Below are volume per atom and maximum zone-centre phonon frequency without LO shift for 13 crystals of three elements. Every value is a calculated result. The calculations used PET-OMat-S and were run in UPET 0.3.1.

```
crystal       structure  volume per atom (Å³)  max. phonon at Γ, no LO shift (cm⁻¹)
HfMoP2             Imm2                 16.15                                372.03
Ni2Cu2Ir         I4/mmm                 12.08                                268.60
NiHS2              Cmcm                 14.33                               1067.02
Ag3Au3Sb2           R3m                 20.09                                117.58
Zr2Nb4C3          P-3m1                 15.18                                584.77
Li3VTe4           Pm-3m                 26.66                                260.67
CeCuBi     half-Heusler                 25.94                                144.06
IrRu3Ge4             R3                 14.81                                286.11
Sc3MoN            Pm-3m                 17.00                                435.19
Fe2TeSe           P-6m2                 18.06                                167.81
W3Si4Ge2           Fmm2                 14.23                                395.19
CdSnSb2            P3m1                 36.49                                172.78
SrMnO3         P6_3/mmc                 13.00                                667.64
```

The volume per atom is largest for CdSnSb2 (36.49 Å³) and smallest for Ni2Cu2Ir (12.08 Å³). The maximum zone-centre phonon frequency without LO shift and the volume per atom mostly move in opposite directions. Where the maximum zone-centre phonon frequency without LO shift is higher, the volume per atom is usually smaller. Compare Zr2Nb4C3 with Ni2Cu2Ir. The maximum zone-centre phonon frequency without LO shift is 584.77 cm⁻¹ for Zr2Nb4C3 and 268.60 cm⁻¹ for Ni2Cu2Ir, so it is higher for Zr2Nb4C3. The volume per atom is 15.18 Å³ for Zr2Nb4C3 and 12.08 Å³ for Ni2Cu2Ir, which is larger for Zr2Nb4C3.